Maximum gap near the Fermi level and outward shift of the neighbours for a set of strontium vacancies

So far, 15 strontium vacancies have been calculated with r2SCAN in the unnamed code, and their maximum gap near the Fermi level and outward shift of the neighbours are listed in the table.

| crystal | crystal structure | defect | max. gap near the Fermi level (eV) | mean outward shift of neighbours (Å) |
|---|---|---|---|---|
| SrCa2F6 | I4/mmm | Sr vacancy, cell of 35 atoms | 7.61 | 0.091 |
| SrCaF4 | P4/mmm | Sr vacancy, cell of 47 atoms | 7.46 | 0.094 |
| SrCl2 | fluorite | Sr vacancy, cell of 23 atoms | 5.79 | 0.085 |
| Sr2HfSnO6 | C2/m | Sr vacancy, cell of 29 atoms | 4.85 | 0.236 |
| SrHfO3 | Pnma | Sr vacancy, cell of 39 atoms | 4.63 | 0.192 |
| Sr4SnO6 | R-3c | Sr vacancy (6-fold site), cell of 43 atoms | 3.64 | 0.093 |
| SrMoO4 | I4_1/a | Sr vacancy, cell of 23 atoms | 3.10 | 0.112 |
| BaSrZrTiO6 | F-43m | Sr vacancy, cell of 39 atoms | 3.02 | 0.125 |
| SrTa2O6 | P4/mmm | Sr vacancy, cell of 35 atoms | 2.93 | 0.070 |
| BaSrTi2O6 | R3m | Sr vacancy, cell of 39 atoms | 2.63 | 0.085 |
| Sr3GeO5 | P-43m | Sr vacancy, cell of 35 atoms | 2.59 | 0.245 |
| SrTiO3 | I4/mcm | Sr vacancy, cell of 39 atoms | 2.36 | 0.075 |
| Sr2TiO4 | Immm | Sr vacancy, −0.75% biaxial strain in the (100) plane, cell of 34 atoms | 2.08 | 0.121 |
| SrAlGeH | P3m1 | Sr vacancy, cell of 35 atoms | 1.10 | 0.010 |
| Sr6GaN5 | P6_3/mcm | Sr vacancy, cell of 23 atoms | 0.54 | 0.184 |

No clear connection between outward shift of the neighbours and maximum gap near the Fermi level appears in these results.